This table holds calculated band gaps for 18 crystals that contain sulfur. The method is r2SCAN, the program GPAW 26.7.0. The crystal structures come from an earlier relaxation with PBEsol. Mean atomic masses are taken from the formulas, not from the calculations.

```
crystal    structure  mean atomic mass (u)  band gap (eV)
MgS           P6_3mc                    28           4.18
MnS2            Pa-3                    40           0.00
Mg2SeS          R-3m                    40           2.68
TiS          WC type                    40           0.00
Zn4SeS3        P-43m                    55           2.46
Ni3SeS            R3                    57           0.00
Zn2SeS          R-3m                    60           0.00
Mg6Te4SeS       C2/m                    64           1.01
ZnAg2SnS4       Aem2                    66           0.54
CuAgS           Cmcm                    68           0.35
HfSnS4          Imma                    71           0.74
MgHgS2         P-4m2                    72           1.63
CoBiS3          P4mm                    73           0.00
KBiS2           R-3m                    78           1.79
AlW4S8         F-43m                    78           0.00
Cs2Pd3S4        Fmmm                    79           1.56
Au3SbS3          R3c                   116           1.03
Hg4Se3S           Pm                   134           0.00
```

Similar band gap does not mean similar mean atomic mass: Mg6Te4SeS and Au3SbS3 have 1.01 eV and 1.03 eV, but 64 u and 116 u. Sorting by band gap leaves the mean atomic mass without any clear pattern.